Band gap and effective electron mass for a set of crystals that contain bismuth

The band gap and effective electron mass of 14 crystals that contain bismuth were computed with FLEUR, using LDA (VWN), and are shown in the following table. The calculations used structures that had first been relaxed with PBEsol. One column, the mean atomic mass, comes from the formula rather than from the calculations.

| crystal | structure | mean atomic mass (u) | band gap (eV) | electron mass (mₑ) |
|---|---|---|---|---|
| CaMg2Bi2 | P-3m1 | 101.33 | 0.5 | 0.039 |
| KMgBi | P4/nmm | 90.79 | 0.4 | 0.052 |
| RbBiTe2 | R-3m | 137.41 | 1.0 | 0.131 |
| RbBiSe2 | R-3m | 113.10 | 1.0 | 0.161 |
| CsBiS2 | R-3m | 101.50 | 1.2 | 0.222 |
| Ba2BiAsO6 | Fm-3m | 65.46 | 1.5 | 0.297 |
| GaBiO3 | P6_3/mmc | 65.34 | 1.3 | 0.298 |
| AlBiO3 | R3m | 56.79 | 2.4 | 0.301 |
| Li3Bi | Fm-3m | 57.45 | 0.4 | 0.356 |
| Ba2BiPO6 | Fm-3m | 61.06 | 2.6 | 0.413 |
| Cs2LiBiBr6 | Fm-3m | 96.12 | 2.8 | 0.473 |
| Sc2BiBrO4 | P4/mmm | 55.35 | 2.2 | 0.846 |
| Sc2BiIO4 | P4/mmm | 61.22 | 2.0 | 0.858 |
| AlBi3O6 | R3 | 74.99 | 2.2 | 1.263 |

In most cases, the crystals with a larger band gap are also those with a larger effective electron mass. The tendency does not hold for CsBiS2 and Li3Bi. With 1.2 eV against 0.4 eV, CsBiS2 has the larger band gap, but with 0.222 mₑ against 0.356 mₑ, its effective electron mass is smaller. Averaged over the 7 crystals that contain oxygen, the effective electron mass is 0.611 mₑ. The remaining crystals give a mean of 0.205 mₑ. Measured band gaps are usually larger than those calculated with LDA (VWN).